The table below lists the shear modulus and density of 12 crystals of space group Amm2. I calculated all values with PET-MAD-S 1.6 in UPET 0.3.1.

| crystal | shear modulus (GPa) | density (g/cm³) |
|---|---|---|
| Cu3SbS4 | 21.82 | 4.89 |
| Ta2MoCN2 | 166.89 | 12.07 |
| Hf3Nb5C5N3 | 149.63 | 9.95 |
| Ge7Pb | 28.04 | 5.86 |
| GaCuTeS | 24.23 | 5.30 |
| V2W5N7 | 147.56 | 13.61 |
| WMoSiGe3 | 142.95 | 9.98 |
| Sc5ZrVTe2 | 35.78 | 5.10 |
| K8SbP5 | 11.89 | 2.22 |
| NbAlRu | 72.24 | 7.91 |
| AlGa3Sb2P2 | 36.74 | 4.61 |
| MgCuH3F | 24.34 | 3.19 |

The shear modulus ranges from 11.89 GPa for K8SbP5 to 166.89 GPa for Ta2MoCN2. As a tendency, the density and the shear modulus rise together in this table. The tendency does not hold for GaCuTeS and AlGa3Sb2P2. The density of GaCuTeS is 5.30 g/cm³ and that of AlGa3Sb2P2 is 4.61 g/cm³, but the shear modulus of GaCuTeS, 24.23 GPa, is lower than the 36.74 GPa of AlGa3Sb2P2.